Change in volume per atom and substitution energy for point defects in crystals that contain tin

Below are 15 point defects in crystals that contain tin with their change in volume per atom and substitution energy. All values are calculated: HSE06, run in the unnamed code.

| crystal | crystal structure | defect | change in volume (%) | substitution energy (eV) |
|---|---|---|---|---|
| AuSn | NiAs type | Cd-doped, cell of 32 atoms | 0.83 | 0.5 |
| La3SnO3 | C2/m | Se-doped, cell of 28 atoms | 3.66 | 2.9 |
| Ti2Sn | P6_3/mmc | Bi-doped, cell of 36 atoms | 0.50 | 1.0 |
| Ba5Ga5Sn | P-6m2 | Al-doped, cell of 44 atoms | 0.18 | 1.9 |
| CuSn | NiAs type | Al-doped, cell of 32 atoms | -1.42 | 0.1 |
| In2SnBi2 | C2/m | Cd-doped, cell of 30 atoms | -0.25 | 0.1 |
| Ga4SnSb2Te | I-42m | Bi-doped, cell of 32 atoms | 0.16 | 1.2 |
| Cu2ZnSnS4 | I-4 | Na-doped, cell of 32 atoms | 2.64 | -0.9 |
| SnO2 | Pa-3 | Te-doped, cell of 24 atoms | 2.26 | 3.3 |
| Y3SnC | Pm-3m | S-doped, cell of 35 atoms | 2.13 | -1.5 |
| InNi3Sn2 | P6/mmm | Ga-doped, cell of 36 atoms | -0.83 | 0.0 |
| Cu2ZnSnSe4 | I-4 | Li-doped, cell of 32 atoms | 0.55 | -1.6 |
| Au5Sn | R32 | Mn-doped, cell of 24 atoms | -0.03 | -0.8 |
| PtSn2 | fluorite | Ni-doped, cell of 24 atoms | -1.29 | 1.1 |
| IrSn2 | fluorite | Bi-doped, cell of 24 atoms | 1.10 | 0.6 |

Of all entries, Se-doped La3SnO3 has the largest change in volume per atom (3.66 %) and Al-doped CuSn the smallest (-1.42 %). Sorting by substitution energy gives no clear order in the change in volume per atom.

All defects here are neutral. Their energies refer to exchange of atoms with the pure elements.